Table of band gap, Debye temperature and volume per atom for crystals of three elements

The band gap, Debye temperature and volume per atom in this table were calculated for 16 crystals of three elements with PBEsol. The calculations were run in VASP.

```
crystal	structure	band gap (eV)	elastic Debye temperature (K)	volume per atom (Å³)
KMnBi	P4/nmm	0.571	169.00	29.4
In3As2P	Imm2	0.000	253.85	27.3
LaZnHg2	Heusler	0.000	107.71	23.2
Mg8Si3Sn	Pm-3m	0.000	463.67	22.1
Y4InCu3	Im-3m	0.000	291.42	21.8
ZnBeSe2	P-4m2	2.354	341.44	19.6
Cs3TaO8	I-42m	3.196	188.99	18.6
Ga4P3N	P-43m	0.000	453.49	17.6
Fe2Se3S	Pm	0.365	524.31	15.2
BaTiF6	R-3m	4.458	331.19	14.1
Si3GeC2	Cc	0.000	771.38	13.2
Ni2AsP	P-6m2	0.000	400.89	13.0
Sc5AlN6	Cm	0.595	633.20	12.7
Ti3SiC4	P-43m	0.646	518.49	12.3
Al3Ni2Rh	P4/mmm	0.000	525.01	12.2
TaVC2	P-3m1	0.000	636.83	10.4
```

The Debye temperature is highest for Si3GeC2 and lowest for LaZnHg2, with values of 771.38 K and 107.71 K. Crystals with a larger volume per atom mostly have a lower Debye temperature. Not every pair follows the pattern. For Mg8Si3Sn and BaTiF6, the volumes per atom are 22.1 Å³ and 14.1 Å³, so Mg8Si3Sn has the larger volume per atom, yet the Debye temperatures are 463.67 K and 331.19 K, and the Debye temperature of Mg8Si3Sn is the higher one.